## Elastic constant C12, transverse speed of sound, elastic constant C13 and elastic constant C44 for a set of crystals of space group R3

Below are 7 crystals of space group R3 with their elastic constant C12, transverse speed of sound, elastic constant C13 and elastic constant C44, all computed with PET-MAD-S 1.6 using UPET. Such calculations cannot tell whether all of these crystals can be prepared. Some of them are known only on paper.

| crystal | C12 (GPa) | transverse speed of sound (km/s) | C13 (GPa) | C44 (GPa) |
|---|---|---|---|---|
| Ag3SCl | 38.2 | 1.2 | 33.94 | 8.2 |
| K6NbAsSe8 | 15.5 | 1.3 | 11.31 | 8.9 |
| Ag3SBr | 34.5 | 1.2 | 31.76 | 9.0 |
| Ag3SI | 34.2 | 1.2 | 33.71 | 9.1 |
| Na2VBiO6 | 92.1 | 2.6 | 30.66 | 27.1 |
| ScAlGa2S6 | 74.3 | 3.1 | 59.22 | 29.2 |
| Ga7As6P | 37.5 | 2.8 | 29.39 | 36.7 |

In this table, a higher transverse speed of sound usually comes with a higher elastic constant C44. Not every pair fits. Although the transverse speed of sound of K6NbAsSe8 is higher than that of Ag3SI (1.3 km/s, 1.2 km/s), its elastic constant C44, 8.9 GPa, is lower than the 9.1 GPa of Ag3SI.